# Table of formation energy, transverse speed of sound, longitudinal speed of sound and Poisson's ratio for crystals that contain oxygen

I ran SevenNet-l3i5 calculations in SevenNet 0.13.0 for 17 crystals that contain oxygen, and the table collects the resulting formation energy, transverse speed of sound, longitudinal speed of sound and Poisson's ratio. It is worth remembering that a calculation of this type cannot say whether a crystal can be made. Some of the ones listed here exist only on paper.

| crystal | structure | formation energy (eV/atom) | transverse speed of sound (km/s) | longitudinal speed of sound (km/s) | Poisson's ratio |
|---|---|---|---|---|---|
| Zn3Sn2O5 | Imm2 | −1.1782 | 1.267 | 3.863 | 0.4397 |
| La4Se3SO4 | Cm | −2.6339 | 2.337 | 4.497 | 0.3150 |
| BaPbO3 | cubic perovskite | −1.6820 | 2.765 | 4.822 | 0.2550 |
| SnSiO3 | P2/c | −2.1065 | 3.071 | 5.186 | 0.2299 |
| La4B2N2O3 | Cm | −2.1157 | 2.647 | 5.287 | 0.3328 |
| TaAlPb2O6 | Amm2 | −2.1975 | 3.169 | 5.607 | 0.2654 |
| Sr2TaRuO6 | C2/m | −2.4682 | 2.515 | 5.718 | 0.3801 |
| KLaHf2O6 | Pmm2 | −3.3005 | 3.200 | 5.776 | 0.2786 |
| GdGa3O6 | R3 | −2.1760 | 2.924 | 5.808 | 0.3302 |
| ZnO | zinc blende | −1.4340 | 2.677 | 5.870 | 0.3688 |
| Sr2CaRu3O9 | P4/mmm | −1.7046 | 2.988 | 6.143 | 0.3450 |
| LuY2ScO6 | R3 | −3.5452 | 3.466 | 6.145 | 0.2668 |
| NaLaTiO4 | I4mm | −2.9592 | 3.364 | 6.518 | 0.3184 |
| BaSrZrTiO6 | F-43m | −3.1602 | 3.803 | 6.928 | 0.2844 |
| Sc3AlGa4O12 | R3 | −2.5646 | 3.897 | 7.619 | 0.3228 |
| Mg4ZrSiO8 | C2/m | −2.7446 | 4.306 | 7.920 | 0.2901 |
| MgZnAl4O8 | F-43m | −2.8091 | 4.885 | 8.893 | 0.2839 |

The highest formation energy in the table belongs to Zn3Sn2O5 (−1.1782 eV/atom), and the lowest to LuY2ScO6 (−3.5452 eV/atom). The transverse speed of sound and the formation energy broadly run in opposite directions here. A higher transverse speed of sound usually means a lower formation energy, though not in every case. An example that does not fit is SnSiO3 against La4Se3SO4: 3.071 km/s against 2.337 km/s in transverse speed of sound, but −2.1065 eV/atom against −2.6339 eV/atom in formation energy, so the formation energy of SnSiO3 is higher. Averaged over the 3 entries that contain zinc, the formation energy is −1.8071 eV/atom, compared with −2.5256 eV/atom for the remaining ones.